### Table of Grüneisen parameter and heat capacity at 300 K for crystals of two elements

Here we collect 9 crystals of two elements. For each, the Grüneisen parameter and heat capacity at 300 K were calculated with r2SCAN, using VASP.

| crystal | structure | Grüneisen parameter at 300 K | isobaric heat capacity at 300 K (J/(K·mol of atoms)) |
|---|---|---|---|
| Mg2Ge | antifluorite | 1.4 | 23 |
| V3Cr | Fm-3m | 1.6 | 24 |
| SrSi2 | P4_332 | 1.3 | 23 |
| VGa | P4/mmm | 1.7 | 24 |
| GaN | zinc blende | 0.8 | 18 |
| TaRh | P4/mmm | 2.4 | 25 |
| TaAl | Cmmm | 1.6 | 23 |
| TiO2 | C2/m | 0.8 | 18 |
| AlN | R3m | 0.8 | 15 |

There is a general tendency for the heat capacity at 300 K to be higher in crystals whose Grüneisen parameter is larger.